The table lists maximum zone-centre phonon frequency without LO shift, minimum optical phonon frequency and density for 18 crystals that contain lead, calculated with r2SCAN in the unnamed plane-wave code. The mean atomic mass column comes from the formula, not from the calculations.

| crystal | structure | mean atomic mass (u) | max. phonon at Γ, no LO shift (cm⁻¹) | min. optical phonon at Γ (cm⁻¹) | density (g/cm³) |
|---|---|---|---|---|---|
| CaTi2PbO6 | Pmm2 | 43.9 | 768.0 | 84 | 5.619 |
| PbTiO3 | P2_1/m | 60.6 | 803.4 | 45 | 6.587 |
| SrSn2PbO6 | P4/mmm | 62.8 | 753.5 | -83 | 7.750 |
| Si4Ge5Pb | I-4m2 | 68.3 | 398.2 | 39 | 4.914 |
| Ca6PbBiN2 | Fm-3m | 68.5 | 393.3 | 73 | 4.856 |
| Ba2HfPbO6 | P4/mmm | 75.6 | 699.1 | 79 | 8.304 |
| LiPbN | P4_2/mmc | 76.0 | 750.0 | -155 | 7.477 |
| CaLiPb | P-6m2 | 84.7 | 337.1 | 50 | 5.454 |
| MgPb3O4 | P4/mmm | 88.7 | 642.3 | -353 | 8.327 |
| NiPbC | half-Heusler | 92.6 | 206.2 | -183 | 9.936 |
| GePb3O4 | I4mm | 94.8 | 519.1 | -40 | 8.205 |
| Sn2Pb3S5 | R-3m | 101.9 | 238.0 | -56 | 6.559 |
| SnPb2S3 | Immm | 104.9 | 206.1 | -110 | 6.703 |
| SnPb6S7 | R-3m | 113.3 | 237.1 | -34 | 7.140 |
| Pb5SeS4 | C2/m | 124.3 | 217.2 | 29 | 7.589 |
| Pb6TeSe5 | P3m1 | 147.1 | 149.5 | 19 | 6.577 |
| LaAuPb | P6_3mc | 181.0 | 137.5 | 53 | 10.990 |
| BaPb2 | CdI2 type | 183.9 | 106.0 | 75 | 8.029 |

A higher maximum zone-centre phonon frequency without LO shift generally goes with a lower mean atomic mass here, though not in every case. Compare LiPbN and Si4Ge5Pb. LiPbN has a higher maximum zone-centre phonon frequency without LO shift (750.0 cm⁻¹ vs 398.2 cm⁻¹), but its mean atomic mass is higher: 76.0 u vs 68.3 u. Crystals that contain oxygen (6 of them) average 697.6 cm⁻¹ in maximum zone-centre phonon frequency without LO shift. The others average 281.4 cm⁻¹.

Imaginary frequencies are written as negative values here. Any such value means the structure is not stable in this form.